# Density of states near the Fermi level, maximum atomic spin moment and degree of spin polarisation near the Fermi level in crystals of space group Pmm2, calculated values

The density of states near the Fermi level, maximum atomic spin moment and degree of spin polarisation near the Fermi level shown for these 11 crystals of space group Pmm2 come from r2SCAN calculations run in VASP. Structural relaxation preceded these calculations and used PBEsol. The column of mean atomic mass is taken from the formula of each crystal.

```
crystal,mean atomic mass (u),DOS within 0.2 eV of the Fermi level (states/eV per atom),max. spin moment of an atom (μB),degree of spin polarisation (%)
Fe2CoPt2Ir3,142.2,0.742,3.30,11.8
Al5CoNi2Ru,45.8,0.447,1.63,14.9
Fe2CoNi3Pt2,92.1,0.410,3.23,31.1
CoAg3,95.6,0.354,2.06,33.3
Fe2Ni2PdPt3,115.1,0.610,3.40,45.6
FeCoNi2,58.0,0.578,3.03,51.2
FeCoNiCu,59.3,0.657,2.89,53.3
Cr2WMoN4,55.0,0.428,2.25,67.8
KVTeO,58.4,0.267,2.20,68.4
KVSeO,46.3,0.257,1.95,99.8
KVSO,34.5,0.262,1.88,100.0
```

The maximum atomic spin moment ranges from 1.63 μB for Al5CoNi2Ru to 3.40 μB for Fe2Ni2PdPt3. As a rule, the mean atomic mass is higher where the maximum atomic spin moment is larger, with some exceptions. FeCoNi2 has a larger maximum atomic spin moment than CoAg3 (3.03 μB against 2.06 μB). Its mean atomic mass, at 58.0 u, is nevertheless lower than the 95.6 u of CoAg3. In the series KVSO 1.88 μB, KVSeO 1.95 μB, KVTeO 2.20 μB, one element moves down its group and the maximum atomic spin moment rises at each step. Averaged over the 5 crystals that contain iron, the maximum atomic spin moment is 3.17 μB, against 2.00 μB for the rest.